## Summary of density and volume per atom for crystals that contain cerium

Listed below are 14 crystals that contain cerium together with their density and volume per atom. These values were obtained from r2SCAN calculations in GPAW. The values of mean atomic mass were taken from the formulas and are not outputs of the calculations.

```
crystal        structure  mean atomic mass (u)  density (g/cm³)  volume per atom (Å³)
LaCeCd3Pb3         P-4m2                154.73              9.5                 27.03
CeIr3B             Pm-3m                145.52             15.8                 15.31
CeCuBi      half-Heusler                137.55              9.0                 25.30
Ce2GaSb4As          I4mm                113.99              7.7                 24.73
CeRh3B             Pm-3m                 91.93             10.1                 15.05
CeZnCu              Imm2                 89.68              7.7                 19.31
CeN            rock salt                 77.06              8.0                 15.98
CeCuPbO4            I4mm                 67.84              7.7                 14.61
CeCu2Si2          I4/mmm                 64.68              6.6                 16.23
Ce3HfO8           P4/mmm                 60.57              7.9                 12.74
CeO2            fluorite                 57.37              7.1                 13.44
CeCdCuO4            I4mm                 54.30              7.2                 12.53
Ce3ZrO8           P4/mmm                 53.30              6.9                 12.79
CeB6               Pm-3m                 29.28              4.9                  9.95
```

A tendency is apparent: where the mean atomic mass is higher, the volume per atom is usually larger as well. This does not hold for CeIr3B and CeZnCu. The mean atomic mass is 145.52 u for CeIr3B and 89.68 u for CeZnCu, whereas the volume per atom is 15.31 Å³ for CeIr3B and 19.31 Å³ for CeZnCu, so that the volume per atom of CeIr3B is smaller. The results for CeRh3B and CeCu2Si2 do not follow the tendency either. CeRh3B shows the higher mean atomic mass of the two (91.93 u compared with 64.68 u), whereas its volume per atom, at 15.05 Å³, is smaller than the value of 16.23 Å³ obtained for CeCu2Si2. The 5 crystals that contain oxygen have a mean volume per atom of 13.22 Å³, compared with 18.77 Å³ for the remaining crystals.

Not every crystal considered here is necessarily one that can be made. Calculations of this kind do not decide that, and some of the crystals exist only on paper.